# Results for crystals of two elements: effective hole mass, band gap and effective electron mass

Calculations with r2SCAN+D3(BJ), performed in GPAW, provide the effective hole mass, band gap and effective electron mass of the 8 crystals of two elements tabulated below. The underlying structures are those obtained from an earlier relaxation with r2SCAN. The column for mean atomic mass requires no calculation, since it is determined by the chemical formula.

```json
[
  {"crystal": "BiCl3", "structure": "P6_3/m", "mean atomic mass (u)": 79, "hole mass (mₑ)": 1.90, "band gap (eV)": 3.4, "electron mass (mₑ)": 0.779},
  {"crystal": "Li2S", "structure": "Pn-3m", "mean atomic mass (u)": 15, "hole mass (mₑ)": 2.59, "band gap (eV)": 3.4, "electron mass (mₑ)": 0.423},
  {"crystal": "Ag2S", "structure": "Pn-3m", "mean atomic mass (u)": 83, "hole mass (mₑ)": 0.63, "band gap (eV)": 1.9, "electron mass (mₑ)": 0.361},
  {"crystal": "Li2S3", "structure": "Cmc2_1", "mean atomic mass (u)": 22, "hole mass (mₑ)": 1.33, "band gap (eV)": 1.8, "electron mass (mₑ)": 0.623},
  {"crystal": "Cu2S", "structure": "Pn-3m", "mean atomic mass (u)": 53, "hole mass (mₑ)": 0.55, "band gap (eV)": 1.7, "electron mass (mₑ)": 0.230},
  {"crystal": "Cs2S3", "structure": "Cmc2_1", "mean atomic mass (u)": 72, "hole mass (mₑ)": 3.75, "band gap (eV)": 1.7, "electron mass (mₑ)": 0.683},
  {"crystal": "K3Sb", "structure": "Fm-3m", "mean atomic mass (u)": 60, "hole mass (mₑ)": 0.61, "band gap (eV)": 1.3, "electron mass (mₑ)": 0.164},
  {"crystal": "K3Bi", "structure": "Fm-3m", "mean atomic mass (u)": 82, "hole mass (mₑ)": 0.37, "band gap (eV)": 0.7, "electron mass (mₑ)": 0.106}
]
```

The largest effective hole mass in the table belongs to Cs2S3 (3.75 mₑ), whereas the smallest effective hole mass is found for K3Bi (0.37 mₑ). In general, the effective electron mass is larger where the effective hole mass is larger. A counterexample is provided by Li2S and BiCl3. The former has the larger effective hole mass, 2.59 mₑ as opposed to 1.90 mₑ, but the smaller effective electron mass, 0.423 mₑ as opposed to 0.779 mₑ.